This table collects MACE-MPA-0 results for the Young's modulus and elastic constant C13 of 13 crystals of space group P-6m2. I performed the calculations with MACE 0.3.16.

```
crystal      Young's modulus (GPa)  C13 (GPa)
Ni6WMo                       232.7        140
Co2CuRu                      227.2         98
Nb2SeS                       220.5        149
W2P3                         216.1        176
Hf4ZnPbC2                    190.4         69
MgGeN2                       171.1         83
Al2Ni3Cu                     166.2         61
Al3Ni2Cu3                    141.3         60
AlCo2Ag                      136.0         78
Y2Be3As4                      83.8         29
Mn4Bi3As                      70.0         49
Ti12TlCd2Sn                   67.9         66
NaMg14Ta                      46.9         20
```

In general, the Young's modulus is higher where the elastic constant C13 is higher, although the trend is not strict. An exception: W2P3 has a higher elastic constant C13 than Ni6WMo (176 GPa against 140 GPa), yet its Young's modulus of 216.1 GPa is lower than the 232.7 GPa of Ni6WMo. I find another exception in AlCo2Ag and Al2Ni3Cu. With 78 GPa against 61 GPa, AlCo2Ag has the higher elastic constant C13, but its Young's modulus is lower than that of Al2Ni3Cu, at 136.0 GPa compared with 166.2 GPa. W2P3 shows the highest elastic constant C13 in the table, 176 GPa, while NaMg14Ta shows the lowest, 20 GPa.